Formation energy, density of states near the Fermi level and mean nearest-neighbour distance of crystals that contain gallium from calculation

Collected here are the formation energy, density of states near the Fermi level and mean nearest-neighbour distance of 9 crystals that contain gallium. None of the values is taken from experiment, since each was obtained in a PBE+D3(BJ) calculation with VASP.

```
crystal,structure,formation energy (eV/atom),DOS within 0.2 eV of the Fermi level (states/eV per atom),mean nearest-neighbour distance (Å)
GaCuSb2Se5,P3m1,-0.2635,0.205,2.696
Ga2SeS2,P-3m1,-0.4351,0.387,2.318
GaSbTe2Se,R3m,-0.2097,0.184,2.845
GaCuSeS,P-3m1,-0.1966,0.439,2.384
NaGaS2,P-6m2,-0.2772,0.608,2.466
GaAuBr4,Cmmm,-0.5680,0.189,2.610
GaAuSb2Se5,P3m1,-0.2370,0.215,2.748
SrGaAg2,R-3m,-0.2184,0.510,2.828
GaAuTeSe,P3m1,-0.0214,0.370,2.543
```

Of all the crystals listed, GaAuTeSe shows the highest formation energy (−0.0214 eV/atom) and GaAuBr4 the lowest (−0.5680 eV/atom). Sorting the crystals by mean nearest-neighbour distance does not bring their formation energy into any recognizable order.

Calculations of this kind do not show whether all of these crystals can actually be made, and some of them exist only on paper.